Calculated electron affinity and minimum direct gap of single layers

Calculations with HSE06, carried out in VASP 6.6.1, give the electron affinity and minimum direct gap of the 10 single layers listed below. Before these calculations, all structures were relaxed with rev-vdW-DF2.

| crystal | electron affinity (eV) | minimum direct gap (eV) |
|---|---|---|
| BAs | 4.02 | 1.194 |
| ZnBi2Te4 | 4.30 | 1.602 |
| Sn2AsBr | 4.45 | 1.385 |
| HfSnS4 | 6.09 | 1.886 |
| GePbPBr | 4.29 | 1.519 |
| CdBr2 | 3.55 | 4.515 |
| BN | 1.00 | 6.118 |
| BSb | 4.14 | 0.595 |
| BP | 4.04 | 1.381 |
| PbSb2Te4 | 4.25 | 1.318 |

Of all the entries, BN reaches the largest minimum direct gap and BSb the smallest minimum direct gap, at 6.118 eV and 0.595 eV respectively. Within this set, the minimum direct gap and the electron affinity do not follow each other in any clear way.